### Calculated effective electron mass, formation energy and maximum zone-centre phonon frequency without LO shift of crystals of four elements

The following table brings together 11 crystals of four elements, with effective electron mass, formation energy and maximum zone-centre phonon frequency without LO shift for each, as calculated with PBEsol in the unnamed program.

```
crystal     structure  electron mass (mₑ)  formation energy (eV/atom)  max. phonon at Γ, no LO shift (cm⁻¹)
KLaHf2O6         Amm2               0.682                       -3.31                                   770
Sr2HfSiO6       Fm-3m               0.678                       -3.21                                   851
Ba2CaTi3O9     P4/mmm               0.563                       -3.21                                   807
Ba2CaTi3O9       Cmmm               0.559                       -3.20                                   773
BaTiAl2O6         R32               1.034                       -2.78                                   788
LuYIn2O6         Imm2               0.357                       -2.49                                   634
ScAlBi2O6      P4/mmm               0.150                       -2.12                                   787
Sc3Al2InN6         Cm               0.487                       -1.36                                   701
NaLiCu2S2        Immm               0.413                       -0.61                                   427
NaLi3H8N4          C2               0.520                       -0.51                                  3395
Cd2SiSnP4         I-4               0.110                       -0.15                                   453
```

There is a general trend linking the two properties. Crystals whose effective electron mass is larger mostly have a formation energy that is lower. The trend does not always hold. NaLi3H8N4 has a larger effective electron mass than LuYIn2O6 (0.520 mₑ against 0.357 mₑ), yet its formation energy is higher: -0.51 eV/atom compared with -2.49 eV/atom. The effective electron mass spans a range from 0.110 mₑ for Cd2SiSnP4 up to 1.034 mₑ for BaTiAl2O6.

The calculations leave aside whether these crystals can all be synthesised, and indeed some of them are known only on paper.